Calculations with optB88-vdW in SIESTA give the mean nearest-neighbour distance and band gap of the 9 crystals of space group Immm listed below. No calculation enters the mean atomic mass, which is fixed by the formula of each crystal.

| crystal | mean nearest-neighbour distance (Å) | mean atomic mass (u) | band gap (eV) |
|---|---|---|---|
| Cs5Br2Cl3 | 3.4783 | 93.1 | 4.422 |
| Rb5Br2Cl3 | 3.3109 | 69.3 | 4.466 |
| K5Br2Cl3 | 3.1593 | 46.2 | 4.673 |
| Na5Br2Cl3 | 2.8466 | 38.1 | 4.404 |
| K2Sr3La2O7 | 2.4346 | 52.2 | 1.902 |
| Ag2PdO2 | 2.1644 | 70.8 | 0.000 |
| ZrTi2N3 | 2.1455 | 38.2 | 0.000 |
| Ti2NbN3 | 2.1308 | 38.4 | 0.000 |
| Ti2TaNbO8 | 2.0039 | 41.5 | 0.000 |

Crystals with a larger band gap mostly have a larger mean nearest-neighbour distance as well. Compare K5Br2Cl3 with Cs5Br2Cl3: a larger band gap for K5Br2Cl3 (4.673 eV against 4.422 eV) comes with a smaller mean nearest-neighbour distance (3.1593 Å against 3.4783 Å). Along Na5Br2Cl3 4.404 eV, K5Br2Cl3 4.673 eV, Rb5Br2Cl3 4.466 eV, Cs5Br2Cl3 4.422 eV, where a single element moves down its group, the band gap follows no monotonic course.